**Table of lattice parameter a, bulk modulus, Young's modulus and longitudinal speed of sound for crystals of the Cu3Au type**

Below are lattice parameter a, bulk modulus, Young's modulus and longitudinal speed of sound of 15 crystals of the Cu3Au type, all computed with PET-OMAD-S using UPET.

| crystal | a (Å) | bulk modulus (GPa) | Young's modulus (GPa) | longitudinal speed of sound (km/s) |
|---|---|---|---|---|
| HgPd3 | 3.9710 | 158.72 | 94.8 | 3.85 |
| LuGa3 | 4.1469 | 71.10 | 87.0 | 3.60 |
| Ag3Hg | 4.1214 | 111.21 | 94.3 | 3.56 |
| Ag3Pb | 4.2590 | 77.13 | 49.9 | 2.98 |
| CuIr3 | 3.7859 | 296.61 | 312.3 | 4.81 |
| CuRh3 | 3.7393 | 247.24 | 270.9 | 5.70 |
| TaRu3 | 3.8515 | 290.19 | 325.7 | 5.69 |
| Pt3Ge | 3.9109 | 235.63 | 171.1 | 4.17 |
| Li3As | 3.8879 | 42.52 | 33.2 | 4.66 |
| NaGe3 | 4.2170 | 52.45 | 52.8 | 3.85 |
| Rh3Ru | 3.7738 | 287.54 | 462.3 | 6.52 |
| IrRu3 | 3.7817 | 329.75 | 568.9 | 6.50 |
| LiLa3 | 4.9768 | 23.07 | 25.0 | 2.50 |
| PdRu3 | 3.7889 | 290.19 | 423.4 | 6.42 |
| RhRu3 | 3.7681 | 309.86 | 513.0 | 6.84 |

Where the Young's modulus is higher, the bulk modulus is usually higher too. An exception: Rh3Ru has the higher Young's modulus (462.3 GPa against 312.3 GPa for CuIr3) but a lower bulk modulus (287.54 GPa against 296.61 GPa). The highest bulk modulus belongs to IrRu3 (329.75 GPa), the lowest to LiLa3 (23.07 GPa).